For 7 crystals that contain arsenic, the Young's modulus, elastic constant C13, Poisson's ratio and longitudinal speed of sound were calculated with CHGNet 0.3.0 using the chgnet package, and the results are collected in the table below.

```
crystal    structure  Young's modulus (GPa)  C13 (GPa)  Poisson's ratio  longitudinal speed of sound (km/s)
InAs        wurtzite                     15         27            0.425                                 2.7
NbAs          I4_1md                     85        137            0.412                                 5.1
Al2BAs3         P3m1                     34         54            0.410                                 4.4
GaAlAs2        P-4m2                     29         47            0.406                                 3.9
Na3As       P6_3/mmc                     15          7            0.359                                 3.3
Fe3AsO7          R3m                     80         76            0.352                                 5.6
InNi2AsO6         R3                    131         91            0.335                                 5.6
```

- As the Young's modulus becomes higher, the elastic constant C13 mostly becomes higher too, with some exceptions.
- InNi2AsO6 and NbAs go against this tendency. The Young's modulus is higher for InNi2AsO6 (131 GPa) than for NbAs (85 GPa), whereas the elastic constant C13 of InNi2AsO6, 91 GPa, is lower than that of NbAs, 137 GPa.
- The highest elastic constant C13 here is that of NbAs, 137 GPa, and the lowest is found for Na3As, 7 GPa.